Calculated defect formation energy and maximum shift of a host atom across point defects in crystals that contain antimony

Calculations with PBE in VASP 6.6.1 supply the defect formation energy and maximum shift of a host atom of 11 point defects in crystals that contain antimony, which the following table sets side by side.

| crystal | crystal structure | defect | defect formation energy (eV) | max. shift of a host atom (Å) |
|---|---|---|---|---|
| Al2Ga3Sb5 | Cm | Al-on-Ga antisite (site 3 of 3), cell of 30 atoms | −0.009 | 0.00 |
| Al2Ga2InSb5 | R3m | Al-on-Ga antisite (site 2 of 2), cell of 30 atoms | 0.005 | 0.01 |
| Mg2CuAgSb2 | R3m | Li interstitial, cell of 25 atoms | −0.105 | 0.14 |
| CoSbS | P2_13 | S-on-Co antisite, cell of 24 atoms | 2.188 | 0.28 |
| AlGa2Sb2As | Cm | Ga vacancy (next to 1 As and 3 Sb), cell of 35 atoms | 2.195 | 0.29 |
| CoSb3 | Im-3 | Sb-on-Co antisite, cell of 32 atoms | 2.834 | 0.34 |
| Ag3SbS3 | R3c | Sb vacancy, cell of 27 atoms | 2.937 | 0.43 |
| RuSb2 | Pnnm | Ru interstitial, cell of 25 atoms | 2.739 | 0.46 |
| Ga4SbAs3 | R3m | As vacancy (site 2 of 3), cell of 31 atoms | 2.706 | 0.61 |
| KSbP2S7 | C2 | S vacancy (site 1 of 4), cell of 32 atoms | 0.312 | 1.30 |
| Al5GaSb6 | P3m1 | Sb interstitial, cell of 37 atoms | 2.900 | 1.50 |

Crystals with a higher defect formation energy mostly have a larger maximum shift of a host atom as well. Compare the Sb-on-Co antisite in CoSb3 with the S vacancy in KSbP2S7. The defect formation energy is higher for the Sb-on-Co antisite in CoSb3, 2.834 eV against 0.312 eV, and still the maximum shift of a host atom of the Sb-on-Co antisite in CoSb3 is smaller: 0.34 Å against 1.30 Å. The highest defect formation energy belongs to the Sb vacancy in Ag3SbS3 (2.937 eV) and the lowest to the Li interstitial in Mg2CuAgSb2 (−0.105 eV). Each defect is neutral, and its energy describes the exchange of atoms with the pure elements.